The table below lists the effective electron mass and volume per atom of 9 crystals of space group C2/c that contain oxygen, calculated with PBEsol in GPAW.

| crystal | electron mass (mₑ) | volume per atom (Å³) |
|---|---|---|
| FeHO2 | 4.735 | 8.7 |
| TaAlO4 | 2.703 | 9.4 |
| RbNaTiO3 | 1.828 | 14.8 |
| CsLuC2O6 | 1.045 | 15.0 |
| CO2 | 0.957 | 7.7 |
| RbTiAgO3 | 0.659 | 16.2 |
| ScInSi2O7 | 0.461 | 11.8 |
| MgZnSi2O6 | 0.442 | 11.0 |
| MgGeO3 | 0.344 | 11.0 |

Of the crystals in the table, RbTiAgO3 had the largest volume per atom (16.2 Å³) and CO2 the smallest volume per atom (7.7 Å³). We found no clear connection between the volume per atom and the effective electron mass of these crystals.